### Crystals that contain molybdenum, calculated minimum optical phonon frequency, volume per atom and maximum zone-centre phonon frequency without LO shift

The table lists minimum optical phonon frequency, volume per atom and maximum zone-centre phonon frequency without LO shift for 17 crystals that contain molybdenum, calculated with PET-MAD-S 1.6 in UPET.

```
crystal,structure,min. optical phonon at Γ (cm⁻¹),volume per atom (Å³),"max. phonon at Γ, no LO shift (cm⁻¹)"
WMoO4,P2_1/c,-391.17,10.98,738.96
CaHfMoO6,F-43m,-181.30,13.65,958.19
VMo3N4,P2/m,-220.27,9.71,576.17
MoTe3O12,P4/mmm,-203.71,13.60,977.43
MoSe3O12,P4mm,-276.57,13.91,1035.09
Al2Mo,I4/mmm,263.14,15.06,327.36
W3MoSe12,P4,-43.82,28.57,365.92
Nb2RuMo,P4/mmm,118.42,16.34,255.30
TiMoN2,P-3m1,201.57,9.90,553.10
MoTe2O9,Cmmm,-393.11,14.65,935.99
WMo2,I4/mmm,138.25,15.88,239.59
NbMo2N3,P-6m2,90.01,10.28,549.93
TaNbMo2Si4,Pmmm,-118.71,15.01,381.99
MoAs,I4_1md,123.91,16.23,269.48
Ru2Mo2As3C,P3m1,64.42,13.96,431.38
VMoGe4,P2_1/m,94.33,15.32,342.28
RuMo,WC type,117.02,14.61,148.45
```

The largest volume per atom belongs to W3MoSe12 (28.57 Å³), the smallest to VMo3N4 (9.71 Å³). A higher maximum zone-centre phonon frequency without LO shift tends to go with a smaller volume per atom.

Compare W3MoSe12 with RuMo. With 365.92 cm⁻¹, W3MoSe12 has the higher maximum zone-centre phonon frequency without LO shift (against 148.45 cm⁻¹), yet its volume per atom of 28.57 Å³ is larger than the 14.61 Å³ of RuMo. MoSe3O12 likewise runs against the trend. Its maximum zone-centre phonon frequency without LO shift of 1035.09 cm⁻¹ is higher than the 576.17 cm⁻¹ of VMo3N4, while its volume per atom of 13.91 Å³ is larger than the 9.71 Å³ of VMo3N4. For the 3 crystals that contain nitrogen, the mean volume per atom comes to 9.96 Å³. The remaining crystals give 15.55 Å³. Any negative value in the table is an imaginary frequency, which shows that the structure is not stable in this form.